### Point defects in crystals that contain tellurium: defect formation energy and maximum gap near the Fermi level

For 8 point defects in crystals that contain tellurium, the table gives defect formation energy and maximum gap near the Fermi level as calculated with r2SCAN+rVV10 in VASP.

| crystal | crystal structure | defect | defect formation energy (eV) | max. gap near the Fermi level (eV) |
|---|---|---|---|---|
| Mo2Te3Se | P3m1 | Te vacancy (site 1 of 3), cell of 23 atoms | 2.749 | 0.24 |
| Mo4Te4Se3S | P3m1 | Te-on-Se antisite (site 2 of 3), cell of 48 atoms | 0.616 | 0.24 |
| Ge4TeSe2S | Pm | Ge-on-Te antisite, cell of 32 atoms | 1.634 | 0.35 |
| Ge2BiSbTe5 | R3m | Ge vacancy (site 2 of 2), cell of 35 atoms | 0.387 | 0.44 |
| WMo3Te7Se | P3m1 | W-on-Mo antisite (site 3 of 3), cell of 36 atoms | 0.545 | 0.48 |
| Ge4SnTe4Se | R3m | Sn-on-Ge antisite (site 2 of 4), cell of 30 atoms | -0.360 | 0.62 |
| WMo2Te4Se2 | P-6m2 | H interstitial, cell of 37 atoms | 0.651 | 0.62 |
| WMoTeSe3 | P3m1 | W-on-Se antisite (site 3 of 3), cell of 24 atoms | 6.110 | 0.64 |

The 3 crystals that contain tungsten have a mean maximum gap near the Fermi level of 0.58 eV, the others one of 0.38 eV. Across this table, maximum gap near the Fermi level and defect formation energy are not clearly related. Each defect is neutral, and its energy counts atoms as exchanged with the pure elements.